# Worked example: gap between filled and empty levels and maximum atomic spin moment of point defects in crystals that contain sulfur

For this exercise we calculated the gap between filled and empty levels and maximum atomic spin moment of 8 point defects in crystals that contain sulfur with HSE06@PBE, using GPAW 26.7.0, and collected the results in the table. We did not relax the structures again, since they had already been relaxed with PBEsol.

| crystal | crystal structure | defect | gap between filled and empty levels (eV) | max. spin moment of an atom (μB) |
|---|---|---|---|---|
| Na6S2ClO8F | Fm-3m | Cl-on-S antisite, cell of 36 atoms | 2.0 | 0.1 |
| Li2S | antifluorite | H interstitial, cell of 49 atoms | 1.9 | 0.2 |
| ZnCdC4S4N4 | I-4 | N-on-S antisite, cell of 28 atoms | 1.8 | 0.2 |
| BaCSNCl | P2_1/m | 25% As | 1.7 | 0.2 |
| As2S3 | – | Cl-doped, sheet, cell of 20 atoms | 1.6 | 0.3 |
| In2S3 | Cc | 25% Mg | 1.3 | 0.3 |
| Li2NbAgS4 | P-42m | 12.5% Br | 1.1 | 0.4 |
| GeSeS | Cc | 12.5% Sb | 0.7 | 0.2 |

In most cases, the crystal with the larger maximum atomic spin moment has the smaller gap between filled and empty levels. Compare Cl-doped As2S3 with GeSeS with 12.5% Sb. Although Cl-doped As2S3 has the larger maximum atomic spin moment of the two (0.3 μB against 0.2 μB), its gap between filled and empty levels of 1.6 eV is larger than the 0.7 eV of GeSeS with 12.5% Sb. The gap between filled and empty levels is largest for the Cl-on-S antisite in Na6S2ClO8F, at 2.0 eV, and smallest for GeSeS with 12.5% Sb, at 0.7 eV.